None of the numbers below were measured. The formation energy, lattice parameter a, Poisson's ratio and transverse speed of sound of these 9 crystals of space group P31m were calculated with PET-OMat-S+D3(BJ) in UPET 0.3.1.

```
crystal,formation energy (eV/atom),a (Å),Poisson's ratio,transverse speed of sound (km/s)
AlGa9In2N12,-0.57,5.623,0.2564,4.023
B6SbP5,-0.27,5.629,0.1449,6.083
B6Sb5P,0.27,6.223,0.1792,3.945
MgZn3Hg2Se6,-0.56,7.143,0.3414,1.784
Cd6TeS5,-0.62,7.317,0.3745,1.724
Hg6TeS5,-0.17,7.374,0.3944,1.246
MgSn2I3Br3,-1.08,7.433,0.3388,1.407
Mg5Cd6HgTe6S6,-0.67,7.507,0.3708,1.630
MgCd6Hg5Te6S6,-0.36,7.589,0.3742,1.424
```

Hg6TeS5 has the highest Poisson's ratio in the table, at 0.3944, and B6SbP5 the lowest, at 0.1449. The Poisson's ratio generally moves against the transverse speed of sound. Crystals with a higher transverse speed of sound mostly show a lower Poisson's ratio, even if not all of them do. Cd6TeS5 and MgSn2I3Br3 go against this trend. Cd6TeS5 has the higher transverse speed of sound (1.724 km/s against 1.407 km/s), yet its Poisson's ratio is higher, at 0.3745 against 0.3388. The 4 crystals that contain sulfur have a mean Poisson's ratio of 0.3785, compared with 0.2521 for the rest.